## Calculated volume per atom and maximum atomic spin moment for crystals that contain lanthanum

The following 13 crystals that contain lanthanum were calculated with PBEsol in the unnamed code. The table gives their volume per atom and maximum atomic spin moment.

```
crystal       structure  volume per atom (Å³)  max. spin moment of an atom (μB)
LaCo5            P6/mmm                13.808                             1.496
La2MnCoPb2        P-4m2                24.881                             3.472
LaTbFe3Co           R3m                15.303                             5.743
LaGdY10              Cm                31.538                             7.240
LaScFeBiO6           R3                12.755                             3.670
LaVBN            P4/nmm                13.790                             0.261
LaTbFe2Co2         Imm2                15.087                             5.777
LaYCo4Au4As4         Pm                16.739                             0.488
La2TiFeO6        P4/mmm                11.388                             1.364
LaPrZn6Si4       P6/mmm                17.267                             2.077
LaCoSi           P4/nmm                19.087                             0.360
LaCeCu2Sn2        P-3m1                23.130                             0.621
La2Mn2O7          Fd-3m                12.037                             2.474
```

Of the crystals in the table, LaGdY10 has the largest volume per atom, at 31.538 Å³, and La2TiFeO6 has the smallest volume per atom, at 11.388 Å³. Sorting by maximum atomic spin moment does not produce any recognizable order in the volume per atom. Crystals that contain oxygen, 3 in total, average 12.060 Å³ in volume per atom, compared with 19.063 Å³ for the remaining ones.